### Crystals that contain germanium: electronic permittivity and bulk modulus

The values in the table come from PBEsol calculations in VASP and give the electronic permittivity and bulk modulus of 12 crystals that contain germanium.

| crystal | electronic relative permittivity | bulk modulus (GPa) |
|---|---|---|
| SiGe2SnO8 (C2) | 2.950 | 14.10 |
| CsKGeF6 (P3m1) | 2.099 | 14.71 |
| GeO2 (P4_12_12) | 2.960 | 19.89 |
| TiGe2O6 (C2) | 3.264 | 20.17 |
| GeCS4 (I-4) | 7.255 | 35.06 |
| SiGeN2O (P2_1) | 3.709 | 95.47 |
| GeSb2O6 (P-31m) | 5.315 | 112.09 |
| Cd2SiGeO6 (R3) | 4.419 | 175.78 |
| GeO2 (I4_1/amd) | 4.037 | 182.36 |
| TaIrGe (half-Heusler) | 18.278 | 217.32 |
| HfGeO4 (Pmn2_1) | 4.720 | 228.04 |
| Si2GeSnO8 (P-1) | 3.982 | 245.10 |

TaIrGe has the highest electronic permittivity in the table, 18.278, and CsKGeF6 has the lowest, 2.099. Where the bulk modulus is higher, the electronic permittivity is mostly higher too. Compared with GeCS4, Si2GeSnO8 has a higher bulk modulus, 245.10 GPa against 35.06 GPa, but an electronic permittivity that is lower, 3.982 against 7.255. Of the crystals in the table, 9 contain oxygen. Their mean electronic permittivity is 3.928, that of the others 9.211.